The effective electron mass, effective hole mass and minimum direct gap of 8 crystals of two elements are listed in the table below. All values were calculated at the rSCAN level with VASP. The atomic positions and cell parameters had been optimized with PBE+D3(BJ) before these calculations were performed.

<table>
<tr><th>crystal</th><th>structure</th><th>electron mass (mₑ)</th><th>hole mass (mₑ)</th><th>minimum direct gap (eV)</th></tr>
<tr><td>InSe</td><td>P-6m2</td><td>0.1</td><td>0.2</td><td>0.7</td></tr>
<tr><td>WSe2</td><td>P6_3/mmc</td><td>0.5</td><td>0.8</td><td>1.7</td></tr>
<tr><td>InTe</td><td>C2/m</td><td>0.1</td><td>0.2</td><td>0.5</td></tr>
<tr><td>SnO</td><td>Pmn2_1</td><td>0.3</td><td>0.9</td><td>2.2</td></tr>
<tr><td>InSe</td><td>C2/m</td><td>0.2</td><td>0.3</td><td>1.4</td></tr>
<tr><td>BiBr3</td><td>P-31m</td><td>0.5</td><td>1.2</td><td>2.9</td></tr>
<tr><td>InS</td><td>C2/m</td><td>0.3</td><td>0.3</td><td>1.8</td></tr>
<tr><td>MoS2</td><td>R3m</td><td>0.6</td><td>0.7</td><td>1.9</td></tr>
</table>

The smallest minimum direct gap is obtained for InTe, with 0.5 eV, and the largest for BiBr3, with 2.9 eV. Crystals with a larger effective hole mass tend to have a larger minimum direct gap as well. A deviation is observed for WSe2 compared with InS. Its effective hole mass is larger (0.8 mₑ against 0.3 mₑ), but its minimum direct gap (1.7 eV) is smaller than that of InS (1.8 eV).